## Crystals of space group P2_1, density, bulk modulus and Debye temperature

I ran MACE-MPA-0 calculations in MACE for 12 crystals of space group P2_1, and the table collects their density, bulk modulus and Debye temperature.

```
crystal    density (g/cm³)  bulk modulus (GPa)  elastic Debye temperature (K)
SiGeS4                2.53                  25                            267
MgCd2Se2S             4.37                  44                            206
Ba2SiGeO6             4.52                  51                            308
Pd2TeSe3              7.39                  62                            207
Ge4SnC                5.74                  69                            254
YNbO4                 5.43                 129                            488
NiRuGe2               9.26                 141                            358
ZrNbO4                5.90                 163                            508
FeMoSi2               6.64                 172                            517
TaVO4                 7.65                 188                            491
FePdSi2               7.43                 191                            478
CoRuSi2               7.44                 218                            579
```

- Crystals with a higher bulk modulus mostly have a higher Debye temperature as well, though not in every case.
- FePdSi2 does not fit the trend. Compared with ZrNbO4, its bulk modulus is higher (191 GPa against 163 GPa), while its Debye temperature is lower (478 K against 508 K).
- A further case is Pd2TeSe3 compared with SiGeS4. Its bulk modulus is higher (62 GPa versus 25 GPa), and still the Debye temperature comes out lower for Pd2TeSe3, at 207 K against 267 K for SiGeS4.